# Calculated minimum optical phonon frequency, volume per atom, maximum zone-centre phonon frequency without LO shift and transverse speed of sound of crystals of space group Cm that contain phosphorus

Calculated values (PET-OMAD-S+D3(BJ), UPET 0.3.1) of the minimum optical phonon frequency, volume per atom, maximum zone-centre phonon frequency without LO shift and transverse speed of sound for 14 crystals of space group Cm that contain phosphorus follow.

<table>
<tr><th>crystal</th><th>min. optical phonon at Γ (cm⁻¹)</th><th>volume per atom (Å³)</th><th>max. phonon at Γ, no LO shift (cm⁻¹)</th><th>transverse speed of sound (km/s)</th></tr>
<tr><td>Al6SbAsP4</td><td>69.86</td><td>21.480</td><td>448.35</td><td>3.511</td></tr>
<tr><td>AlB5P3N3</td><td>59.03</td><td>11.673</td><td>1383.54</td><td>5.040</td></tr>
<tr><td>Ga6SbAsP4</td><td>60.45</td><td>21.061</td><td>383.97</td><td>2.957</td></tr>
<tr><td>Al4Ga2AsP5</td><td>67.44</td><td>20.192</td><td>450.88</td><td>3.587</td></tr>
<tr><td>Al5GaSb2P4</td><td>44.14</td><td>22.258</td><td>440.64</td><td>3.093</td></tr>
<tr><td>ScGa2In3P6</td><td>35.49</td><td>22.939</td><td>385.65</td><td>2.361</td></tr>
<tr><td>Al5GaP4N2</td><td>84.00</td><td>16.173</td><td>675.20</td><td>4.125</td></tr>
<tr><td>Al4SbAsP2</td><td>57.27</td><td>22.348</td><td>427.75</td><td>3.134</td></tr>
<tr><td>Al5GaAs2P4</td><td>62.70</td><td>20.628</td><td>447.90</td><td>3.483</td></tr>
<tr><td>Al4GaP5</td><td>90.89</td><td>19.881</td><td>448.21</td><td>3.926</td></tr>
<tr><td>Al5InP6</td><td>72.23</td><td>20.655</td><td>452.92</td><td>3.661</td></tr>
<tr><td>AlGaInP3</td><td>71.26</td><td>21.303</td><td>434.17</td><td>3.052</td></tr>
<tr><td>Al5In2As6P</td><td>38.94</td><td>23.195</td><td>418.27</td><td>2.751</td></tr>
<tr><td>Ga4In2AsP5</td><td>33.16</td><td>21.587</td><td>383.28</td><td>2.777</td></tr>
</table>

On the whole, sorting by transverse speed of sound also sorts by maximum zone-centre phonon frequency without LO shift, with some departures. Ga6SbAsP4 goes against this: its transverse speed of sound is higher than that of Al5In2As6P (2.957 km/s against 2.751 km/s), yet its maximum zone-centre phonon frequency without LO shift is lower (383.97 cm⁻¹ against 418.27 cm⁻¹). Al4GaP5 has a higher transverse speed of sound than Al4Ga2AsP5 (3.926 km/s against 3.587 km/s), yet a lower maximum zone-centre phonon frequency without LO shift (448.21 cm⁻¹ against 450.88 cm⁻¹). This pair is a further exception. For the 11 crystals that contain aluminium, the mean transverse speed of sound is 3.578 km/s, against 2.698 km/s for the others. Transverse speed of sound ranges from 2.361 km/s for ScGa2In3P6 to 5.040 km/s for AlB5P3N3.